## Calculated values: change in volume per atom, density of states near the Fermi level and distance to the site's neighbours of point defects in crystals that contain sulfur

We calculated the change in volume per atom, density of states near the Fermi level and distance to the site's neighbours of 17 point defects in crystals that contain sulfur with PBE+D3(BJ) in VASP. The table collects the results.

| crystal | crystal structure | defect | change in volume (%) | DOS within 0.4 eV of the Fermi level (states/eV per atom) | mean distance to neighbours (Å) |
|---|---|---|---|---|---|
| LiTi3S6 | P-3m1 | Pb-doped, cell of 30 atoms | 3.8 | 0.433 | 2.674 |
| ReMo3Se4S4 | Pm | 12.5% Br | 3.5 | 0.188 | 2.822 |
| NbSbS4 | P3m1 | Zr-doped, cell of 24 atoms | 1.9 | 0.526 | 2.565 |
| ReMo3Se2S6 | Cm | 16.7% Cl | 1.9 | 0.197 | 2.723 |
| PtSeS | P2/m | 12.5% Sb | 1.4 | 0.223 | 2.643 |
| Sn2Te2SeS | P3m1 | Sb-doped, cell of 24 atoms | 1.0 | 0.468 | 2.693 |
| NbWS4 | P-6m2 | Se-doped, cell of 24 atoms | 1.0 | 0.360 | 2.575 |
| HfSnTe2S2 | P3m1 | Bi-doped, −0.5% biaxial strain in the (0001) plane, cell of 24 atoms | 0.6 | 0.297 | 2.897 |
| Pt2Te2SeS | Pm | 25% As | 0.6 | 0.297 | 2.557 |
| Hf2NbTe4S2 | P3m1 | Se-doped, cell of 36 atoms | 0.5 | 0.458 | 2.648 |
| Mo2Sn2SeS7 | P3m1 | 25% Re | 0.3 | 0.248 | 2.415 |
| ZrHfTe2S2 | P3m1 | 25% I | 0.3 | 0.377 | 2.938 |
| Ta3NbS8 | C2/m | 6.25% P | 0.1 | 0.443 | 2.461 |
| Sn4Te2Se5S | P3m1 | 25% Bi | -0.2 | 0.327 | 2.996 |
| PtTeS | P-3m1 | Sb-doped, cell of 24 atoms | -0.5 | 0.420 | 2.678 |
| NbSnS4 | P-3m1 | In-doped, cell of 24 atoms | -1.0 | 0.444 | 2.566 |
| Sn2TeSeS2 | P3m1 | Al-doped, cell of 24 atoms | -3.3 | 0.273 | 2.544 |

Among these crystals, Zr-doped NbSbS4 has the highest density of states near the Fermi level, at 0.526 states/eV per atom, and ReMo3Se4S4 with 12.5% Br the lowest density of states near the Fermi level, at 0.188 states/eV per atom. The change in volume per atom and the density of states near the Fermi level show no clear relation in this table.